# Crystals with the cubic perovskite structure: lattice parameter a and Young's modulus

The table lists the lattice parameter a and Young's modulus of 11 crystals with the cubic perovskite structure, calculated with PBEsol in VASP.

| crystal | a (Å) | Young's modulus (GPa) |
|---|---|---|
| CsMnH3 | 4.111 | 73.0 |
| SrHfO3 | 4.096 | 262.2 |
| CaSnO3 | 4.023 | 223.0 |
| RbNbO3 | 4.026 | 303.7 |
| SrHfS3 | 4.912 | 105.5 |
| SrHfSe3 | 5.145 | 82.3 |
| RbCdBr3 | 5.458 | 32.9 |
| LaAlSe3 | 4.880 | 95.3 |
| TlPbBr3 | 5.823 | 18.4 |
| BaZrO3 | 4.182 | 245.6 |
| LaScO3 | 4.029 | 243.5 |

RbNbO3 has the highest Young's modulus in the table, 303.7 GPa, and TlPbBr3 the lowest, 18.4 GPa. In most cases, the crystal with the higher Young's modulus has the smaller lattice parameter a.

Counterexample: SrHfO3 and CaSnO3. Young's modulus: 262.2 GPa and 223.0 GPa. Lattice parameter a: 4.096 Å and 4.023 Å. So SrHfO3 has the higher Young's modulus and yet the larger lattice parameter a. Down the group, the Young's modulus falls throughout: SrHfO3 262.2 GPa, SrHfS3 105.5 GPa, SrHfSe3 82.3 GPa. Of the crystals, 5 contain oxygen. Their mean Young's modulus is 255.6 GPa, against 67.9 GPa for the others.